The table below collects the density, volume per atom and band gap of 11 crystals of two elements, all of which were calculated at the PBEsol+U level with Quantum ESPRESSO.

```
crystal    structure  density (g/cm³)  volume per atom (Å³)  band gap (eV)
HfO2        I4_1/amd             8.37                 13.91           4.51
MgO      zinc blende             2.80                 11.97           3.51
CuI      zinc blende             5.87                 26.95           1.72
HfO2        P4_2/nmc            10.69                 10.90           4.64
SnO2           Fd-3m             2.88                 28.98           1.51
GeO2        I4_1/amd             5.51                 10.51           2.39
ZrO2        P4_2/nmc             6.15                 11.09           4.00
MgS      zinc blende             2.08                 22.52           3.33
ZnS      zinc blende             4.16                 19.47           2.24
CO2            Fd-3m             2.33                 10.45           4.03
MgO        rock salt             3.58                  9.35           4.65
```

The data suggest that the volume per atom is generally smaller in crystals whose band gap is larger. A counterexample is provided by HfO2 (I4_1/amd), whose band gap is larger than that of GeO2 (4.51 eV against 2.39 eV) while its volume per atom is larger (13.91 Å³ against 10.51 Å³).

The largest band gap in the set belongs to MgO (rock salt) (4.65 eV), and the smallest to SnO2 (1.51 eV). The 8 crystals that contain oxygen have a mean band gap of 3.65 eV, compared with 2.43 eV for the remainder.